For 14 crystals that contain gallium we calculated the effective electron mass and volume per atom with PBE in the unnamed plane-wave code, and the results are gathered in the table below.

<table>
<tr><th>crystal</th><th>electron mass (mₑ)</th><th>volume per atom (Å³)</th></tr>
<tr><td>YAl2GaN4 (I4/mmm)</td><td>0.19</td><td>10.80</td></tr>
<tr><td>Al5GaN6 (Cm)</td><td>0.28</td><td>10.83</td></tr>
<tr><td>Mg3Zn3Al3GaO12 (Cm)</td><td>0.29</td><td>10.99</td></tr>
<tr><td>Al2GaInAs2P2 (R3m)</td><td>0.10</td><td>23.57</td></tr>
<tr><td>YGa2N3 (Immm)</td><td>0.11</td><td>11.59</td></tr>
<tr><td>AlGa3In2N6 (P3m1)</td><td>0.10</td><td>12.95</td></tr>
<tr><td>GaB5Sb2As4 (Cm)</td><td>0.39</td><td>16.82</td></tr>
<tr><td>Ga3InO6 (Cm)</td><td>0.21</td><td>11.88</td></tr>
<tr><td>La2ScGaO6 (P-6m2)</td><td>0.65</td><td>14.86</td></tr>
<tr><td>AlGa4InN6 (Cm)</td><td>0.16</td><td>12.20</td></tr>
<tr><td>Ba2GaPO6 (Pmm2)</td><td>0.31</td><td>13.96</td></tr>
<tr><td>Al5Ga4In3As12 (P1)</td><td>0.05</td><td>24.94</td></tr>
<tr><td>GaAl3N4 (P-43m)</td><td>0.36</td><td>10.93</td></tr>
<tr><td>GaAl3N4 (Cm)</td><td>0.27</td><td>10.92</td></tr>
</table>

Of all the crystals in the table, La2ScGaO6 has the largest effective electron mass at 0.65 mₑ, while Al5Ga4In3As12 has the smallest at 0.05 mₑ. The volume per atom does not follow the effective electron mass in any recognisable pattern across this set. If we separate out the 5 crystals that contain indium, their mean effective electron mass is 0.12 mₑ, against 0.32 mₑ for the remainder of the table. Measured volumes are usually slightly smaller than those from PBE, so the calculated densities tend to be slightly too low.